Listed below are 13 crystals that contain carbon with their densities of states near the Fermi level, as obtained from r2SCAN calculations in Quantum ESPRESSO. The crystal structures used here had been relaxed beforehand with PBEsol. Unlike the other columns, the mean atomic mass is determined by the composition alone and does not come from the calculations.

\begin{tabular}{lrrr}
\hline
crystal & structure & DOS within 0.2 eV of the Fermi level (states/eV per atom) & mean atomic mass (u) \\
\hline
HfMoC & P31m & 0.522 & 95 \\
MoC & P6\_3mc & 0.388 & 54 \\
Zr2AlC & P6\_3/mmc & 0.295 & 55 \\
ZrHfC2 & P4/mmm & 0.123 & 73 \\
Zr2TaC & P6\_3/mmc & 0.854 & 94 \\
HfNb2CN2 & P-3m1 & 0.367 & 67 \\
Nb2MoCN2 & P3m1 & 0.191 & 54 \\
LiC & zinc blende & 1.095 & 9 \\
SiC & rock salt & 0.134 & 20 \\
ZrHfC2 & R-3m & 0.131 & 73 \\
CsB3C5 & Amm2 & 0.170 & 25 \\
TiNb3Al2C2 & P3m1 & 0.359 & 51 \\
TaSiC2 & Pmm2 & 0.324 & 58 \\
\hline
\end{tabular}

From these values, no systematic dependence of the density of states near the Fermi level on the mean atomic mass can be identified. The density of states near the Fermi level ranges from 0.123 states/eV per atom for ZrHfC2 (P4/mmm) to 1.095 states/eV per atom for LiC. It is not shown by calculations of this type that all of these crystals can be made. Some have so far only been described on paper.